Listed below are 9 crystals that contain oxygen together with their maximum atomic spin moment, formation energy and density. These quantities were computed with PBEsol, and the calculations were run in the unnamed code. Unlike the other quantities, the mean atomic mass is determined by the formula alone and was not calculated.

<table>
<tr><th>crystal</th><th>max. spin moment of an atom (μB)</th><th>formation energy (eV/atom)</th><th>density (g/cm³)</th><th>mean atomic mass (u)</th></tr>
<tr><td>HfTiTa2O8 (C222)</td><td>0.7</td><td>-2.957</td><td>7.7</td><td>59.69</td></tr>
<tr><td>SrRuO3 (Imma)</td><td>0.9</td><td>-1.878</td><td>6.6</td><td>47.34</td></tr>
<tr><td>Sr3ZrRuSnO9 (P3m1)</td><td>1.0</td><td>-2.484</td><td>6.1</td><td>47.86</td></tr>
<tr><td>CdCu3SiSnO8 (R3m)</td><td>0.6</td><td>-1.202</td><td>6.1</td><td>41.27</td></tr>
<tr><td>LiNbMnO4 (P4_322)</td><td>3.9</td><td>-2.197</td><td>4.6</td><td>31.25</td></tr>
<tr><td>MnCdC2O6 (R-3)</td><td>4.1</td><td>-1.435</td><td>4.5</td><td>28.74</td></tr>
<tr><td>Mg2CdCo3O6 (R3)</td><td>2.3</td><td>-1.299</td><td>4.9</td><td>36.15</td></tr>
<tr><td>Fe2SeO (Cmmm)</td><td>2.5</td><td>-0.489</td><td>6.5</td><td>51.66</td></tr>
<tr><td>Sr3Cu2PbO6 (C2)</td><td>0.2</td><td>-1.844</td><td>6.7</td><td>57.76</td></tr>
</table>

The maximum atomic spin moment ranges from 0.2 μB for Sr3Cu2PbO6 to 4.1 μB for MnCdC2O6. A larger maximum atomic spin moment is, for the most part, accompanied by a lower density. A counterexample is provided by SrRuO3 and CdCu3SiSnO8. With a maximum atomic spin moment of 0.9 μB, SrRuO3 exceeds the 0.6 μB of CdCu3SiSnO8 in this respect, yet its density is higher: 6.6 g/cm³, as opposed to 6.1 g/cm³ for CdCu3SiSnO8. On average, the maximum atomic spin moment is 0.7 μB for the 3 crystals that contain strontium and 2.4 μB for the others.